Crystals that contain aluminium, minimum optical phonon frequency and longitudinal speed of sound

The data set covers 9 crystals that contain aluminium. For each of them the table gives the minimum optical phonon frequency and longitudinal speed of sound, calculated with LDA in VASP.

```
crystal            min. optical phonon at Γ (cm⁻¹)  longitudinal speed of sound (km/s)
ScZnAlO4 (R3m)                               109.4                               8.115
AlGaIn2Sb4 (Pmm2)                             41.0                               3.953
Al4AsP3 (Pmm2)                                96.9                               7.281
VAlO4 (Cmcm)                                 183.5                               7.613
Al3RhN (Pm-3m)                               102.7                               6.872
AlInO3 (R3c)                                 150.0                               7.309
Sc3AlSi (Pm-3m)                               56.4                               6.801
Al4GaP5 (Imm2)                                90.3                               7.487
Al3SbAsP (P3m1)                               53.3                               5.771
```

As a rule, the minimum optical phonon frequency is higher where the longitudinal speed of sound is higher, though not in every case. Al4GaP5 has a higher longitudinal speed of sound than Al3RhN (7.487 km/s against 6.872 km/s), yet its minimum optical phonon frequency is lower (90.3 cm⁻¹ against 102.7 cm⁻¹).